# Results for crystals of space group Pbcn: band gaps

For 9 crystals of space group Pbcn, we calculated the band gaps with LAK, using VASP. The results are collected in the following table. All calculations start from structures relaxed beforehand with PBEsol. The mean atomic mass in the table is not a calculated result. It follows directly from the formula.

```
crystal,mean atomic mass (u),band gap (eV)
Al2O3,20,6.8
Y2O3,45,5.0
La2O3,65,4.5
TaAlO4,45,4.1
Ga2O3,37,3.5
TiO2,27,3.2
Ir2Se3,124,0.6
Mo2C,68,0.0
W2C,127,0.0
```

If you take only the 6 crystals that contain oxygen, the mean band gap is 4.5 eV, compared with 0.2 eV for the rest. Crystals with a larger band gap mostly have a lower mean atomic mass. This does not hold for La2O3 and TiO2. The band gap of La2O3 is larger (4.5 eV against 3.2 eV), but its mean atomic mass of 65 u is higher than the 27 u of TiO2.